Table: bulk modulus and elastic constant C13 of crystals of space group P3m1

Runs in UPET 0.3.1 with PET-OMAD-S+D3(BJ) gave the bulk modulus and elastic constant C13 of the 10 crystals of space group P3m1 listed in the table.

```
crystal     bulk modulus (GPa)  C13 (GPa)
TiSi3C4                    202         92
Zn2BrN                      58         17
Si4SnC5                    199         61
Mg4Si3SnN8                 153         83
MgCdPI                      31         10
Cd4SeS3                     63         47
Mg6TeSe3S2                  50         37
GaInSb2                     49         29
SiSnC2                     171         70
AlGa2P3                     85         46
```

At the top of the range for elastic constant C13 stood TiSi3C4 with 92 GPa, and at the bottom stood MgCdPI with 10 GPa. The table showed a tendency for the bulk modulus to be higher in crystals whose elastic constant C13 was higher. Mg4Si3SnN8 and Si4SnC5 were one exception. Although Mg4Si3SnN8 had the higher elastic constant C13 (83 GPa, against 61 GPa for Si4SnC5), its bulk modulus of 153 GPa was lower than the 199 GPa of Si4SnC5. For the 4 crystals that contain silicon, the mean elastic constant C13 came to 76 GPa. For the remaining crystals it came to 31 GPa.